Here are 12 crystals that contain titanium, each with its maximum zone-centre phonon frequency without LO shift, volume per atom, shear modulus and bulk modulus. The numbers come from calculations with MACE-MPA-0, run in MACE 0.3.16.

```
crystal     structure  max. phonon at Γ, no LO shift (cm⁻¹)  volume per atom (Å³)  shear modulus (GPa)  bulk modulus (GPa)
HfTi2C3         P-3m1                                   644                11.031               189.78                 253
TiOsAs           P31m                                   306                15.315                77.34                 208
Ti4AlN5          C2/m                                   646                 9.409               153.95                 248
TiVAs          P4/nmm                                   206                15.408                50.29                 127
ZrTiCr2N4        P2/m                                   515                 9.692                93.78                 222
Ti2AlAs          Imm2                                   255                16.458                48.87                 137
Ti3NbCN3           Cm                                   637                 9.945               163.61                 265
HfTi2SnO8          P2                                   753                12.965                49.00                 165
HfTiN2           C2/m                                   588                10.752               132.45                 256
TiCo3Ru3Mo      P-4m2                                   229                13.147               101.75                 227
TiTaNb2C4      P4/mmm                                   568                11.046               203.33                 326
TiTa2Co9          R3m                                   264                12.077                94.21                 220
```

- The maximum zone-centre phonon frequency without LO shift spans a range from 206 cm⁻¹ for TiVAs to 753 cm⁻¹ for HfTi2SnO8.
- As a rule, the maximum zone-centre phonon frequency without LO shift is lower where the volume per atom is larger.
- The tendency does not hold for HfTi2SnO8 and ZrTiCr2N4. Of the two, HfTi2SnO8 has the larger volume per atom, at 12.965 Å³ compared with 9.692 Å³. But its maximum zone-centre phonon frequency without LO shift of 753 cm⁻¹ is higher than the 515 cm⁻¹ of ZrTiCr2N4.
- The volume per atom barely separates HfTi2SnO8 (12.965 Å³) from TiCo3Ru3Mo (13.147 Å³). The maximum zone-centre phonon frequency without LO shift does, at 753 cm⁻¹ and 229 cm⁻¹.